The table lists the mean nearest-neighbour distance and minimum direct gap of 10 crystals of three elements, calculated with PBEsol in VASP. Mean atomic masses come directly from the formulas, not from the calculations.

```json
[
  {"crystal": "Pb5Te3Se2 (C2/m)", "mean atomic mass (u)": 157.7, "mean nearest-neighbour distance (Å)": 3.0861, "minimum direct gap (eV)": 0.377},
  {"crystal": "Pb5SeS4 (R-3m)", "mean atomic mass (u)": 124.3, "mean nearest-neighbour distance (Å)": 2.9625, "minimum direct gap (eV)": 0.181},
  {"crystal": "Zn5HgTe6 (P3m1)", "mean atomic mass (u)": 107.8, "mean nearest-neighbour distance (Å)": 2.6401, "minimum direct gap (eV)": 0.461},
  {"crystal": "Ru4Si3Ge (R3)", "mean atomic mass (u)": 70.1, "mean nearest-neighbour distance (Å)": 2.3962, "minimum direct gap (eV)": 0.287},
  {"crystal": "TaAgS3 (R3c)", "mean atomic mass (u)": 77.0, "mean nearest-neighbour distance (Å)": 2.3520, "minimum direct gap (eV)": 0.880},
  {"crystal": "LaTaO4 (P2_1/c)", "mean atomic mass (u)": 64.0, "mean nearest-neighbour distance (Å)": 2.0296, "minimum direct gap (eV)": 3.536},
  {"crystal": "Ba2OsH6 (Fm-3m)", "mean atomic mass (u)": 52.3, "mean nearest-neighbour distance (Å)": 1.9801, "minimum direct gap (eV)": 2.162},
  {"crystal": "Mg2SiO4 (P-3m1)", "mean atomic mass (u)": 20.1, "mean nearest-neighbour distance (Å)": 1.7742, "minimum direct gap (eV)": 4.681},
  {"crystal": "LuPO4 (P6_422)", "mean atomic mass (u)": 45.0, "mean nearest-neighbour distance (Å)": 1.6592, "minimum direct gap (eV)": 5.327},
  {"crystal": "ScHO2 (Pa-3)", "mean atomic mass (u)": 19.5, "mean nearest-neighbour distance (Å)": 1.4441, "minimum direct gap (eV)": 4.064}
]
```

Across the table the mean nearest-neighbour distance ranges from 1.4441 Å for ScHO2 to 3.0861 Å for Pb5Te3Se2. The mean nearest-neighbour distance and the mean atomic mass tend to rise together: where the mean nearest-neighbour distance is larger, the mean atomic mass is usually higher. An exception appears with Ru4Si3Ge, whose mean nearest-neighbour distance of 2.3962 Å exceeds that of TaAgS3 (2.3520 Å). Its mean atomic mass, 70.1 u, is nevertheless lower than that of TaAgS3, 77.0 u.